# Results for sheets that contain selenium: density of states near the Fermi level and mean nearest-neighbour distance

The density of states near the Fermi level and mean nearest-neighbour distance of 18 sheets that contain selenium were computed with VASP, using PBE+D3(BJ), and are shown in the following table.

```
crystal,form,DOS within 0.2 eV of the Fermi level (states/eV per atom),mean nearest-neighbour distance (Å)
ReMoSe4,single layer,0.43,2.518
V2Mo2Te5Se3,2 layers,0.50,2.617
Cu2Sb2Se5,2 layers,0.60,2.660
HfNbSe4,2 layers,0.43,2.619
PtTeSe,single layer,0.31,2.596
TiSnSe3S,2 layers,0.22,2.542
Pt2TeSe2S,2 layers,0.25,2.530
ZrSnTe2Se2,2 layers,0.27,2.780
VTeSe,3 layers,0.56,2.544
Hf2TaSe4S2,2 layers,0.31,2.570
HfVSe4,2 layers,0.44,2.551
Pt2Te2SeS,2 layers,0.31,2.575
HfTeSe,5 layers,0.22,2.734
HfSnTe2Se2,2 layers,0.25,2.745
GeSe2,4 layers,0.27,2.573
Ta2Mo2Te5Se3,single layer,0.42,2.682
InAuSe2,"parallel, Au over Se",0.16,2.581
Nb3Se2S4,2 layers,0.85,2.493
```

We see no clear connection between the mean nearest-neighbour distance and the density of states near the Fermi level of these crystals. TiSnSe3S and VTeSe have nearly the same mean nearest-neighbour distance (2.542 Å and 2.544 Å) but clearly different density of states near the Fermi level (0.22 states/eV per atom and 0.56 states/eV per atom).